Table of band gaps for crystals of two elements

The table holds calculated band gaps for 11 crystals of two elements. The method was r2SCAN0, and the program was VASP. The mean atomic mass is not a calculated result. It follows from the formula.

| crystal | mean atomic mass (u) | band gap (eV) |
|---|---|---|
| CaO (P6_3/mmc) | 28.0 | 5.52 |
| NaCl (rock salt) | 29.2 | 7.75 |
| KCl (CsCl type) | 37.3 | 7.54 |
| ZnS (wurtzite) | 48.7 | 4.51 |
| SrCl2 (fluorite) | 52.8 | 7.67 |
| ZnSe (zinc blende) | 72.2 | 3.42 |
| CdS (zinc blende) | 72.2 | 3.10 |
| BaS (zinc blende) | 84.7 | 4.48 |
| CdTe (zinc blende) | 120.0 | 2.46 |
| CdI2 (CdI2 type) | 122.1 | 4.33 |
| HgTe (zinc blende) | 164.1 | 0.74 |

Of all the crystals, NaCl has the largest band gap. It is 7.75 eV. At the other end stands HgTe, with 0.74 eV. Sort the crystals by mean atomic mass. The band gap then mostly falls. So a higher mean atomic mass tends to mean a smaller band gap. Not every pair follows the trend. Take SrCl2 and CaO, with a mean atomic mass of 52.8 u and 28.0 u. The band gap values are 7.67 eV and 5.52 eV. So the band gap of SrCl2 is larger, against the trend. Another exception is CdI2 compared with CdS. Its mean atomic mass is higher: 122.1 u, while CdS has 72.2 u. Still, its band gap of 4.33 eV is larger than the 3.10 eV of CdS. 3 crystals in the table contain chlorine. Their mean band gap is 7.65 eV. The other crystals have a mean band gap of 3.57 eV.